# Overview of formation energy and band gap in crystals of space group C2

For 18 crystals of space group C2, the table gives the formation energy and band gap calculated with PBEsol in Quantum ESPRESSO 7.5. Unlike the other columns, the mean atomic mass comes directly from the formula.

| crystal | formation energy (eV/atom) | mean atomic mass (u) | band gap (eV) |
|---|---|---|---|
| HfSi2Ge3N8 | −0.6946 | 40.3 | 1.80 |
| InAlN2 | −0.5653 | 42.5 | 0.98 |
| YScHf2O7 | −3.5317 | 54.8 | 4.48 |
| AlGaP2O8 | −2.4404 | 23.9 | 4.93 |
| Fe4SeS5 | −0.5369 | 46.3 | 0.00 |
| YSc6GaN8 | −1.7858 | 33.8 | 0.24 |
| AlIn4As3N2 | −0.1795 | 73.9 | 0.00 |
| In5As2P3 | −0.2026 | 81.7 | 0.15 |
| Cs2GePbO4 | −1.5322 | 76.2 | 2.49 |
| Ti2WMoSi4Ge4 | −0.4052 | 64.9 | 0.00 |
| ScGa2InB4N8 | −0.7743 | 28.4 | 2.49 |
| ZrSi2Ge3N8 | −0.6677 | 34.1 | 1.72 |
| Ti2TaVSi6Ge2 | −0.5450 | 53.4 | 0.00 |
| ZrHf2TiNb2N6 | −1.7154 | 63.8 | 0.00 |
| Al2BBiO6 | −2.3680 | 37.0 | 3.47 |
| Cd2CuAg3Ge2Te8 | −0.0912 | 111.1 | 0.00 |
| Mg6TeSe3S2 | −1.2029 | 47.9 | 2.28 |
| Ti2VCN2 | −1.4390 | 31.1 | 0.00 |

Of the crystals in the table, 4 contain oxygen. Their mean band gap is 3.84 eV, while the remaining ones average 0.69 eV. Band gap and formation energy tend to move in opposite directions here: a higher formation energy mostly comes with a smaller band gap. Not every pair follows this. For InAlN2, the formation energy is higher than for ZrHf2TiNb2N6 (−0.5653 eV/atom against −1.7154 eV/atom), but the band gap is larger (0.98 eV against 0.00 eV).